The table below lists 11 crystals that contain strontium with their band gap and mean nearest-neighbour distance. All values were calculated with r2SCAN+D3(BJ) in VASP.

| crystal | band gap (eV) | mean nearest-neighbour distance (Å) |
|---|---|---|
| SrSnO2 (P4mm) | 1.5 | 2.252 |
| Sr2FeClO3 (P4/nmm) | 0.0 | 2.253 |
| SrO (P4/nmm) | 4.2 | 2.449 |
| SrTl2O2 (R-3m) | 2.0 | 2.547 |
| Sr2N (R-3m) | 0.0 | 2.595 |
| SrBi2S6 (P-31m) | 0.2 | 2.658 |
| SrGe2 (CdI2 type) | 0.0 | 2.761 |
| SrAu5 (P6/mmm) | 0.0 | 2.882 |
| SrCaBr4 (P4/nmm) | 3.7 | 2.904 |
| SrMgSe2 (P4/mmm) | 1.6 | 2.957 |
| Sr2SeS (P4/mmm) | 2.7 | 3.066 |

Knowing the mean nearest-neighbour distance of one of these crystals tells you little about its band gap. The mean nearest-neighbour distance of SrAu5 (2.882 Å) is very close to that of SrCaBr4 (2.904 Å). Their band gap, 0.0 eV and 3.7 eV, is clearly different.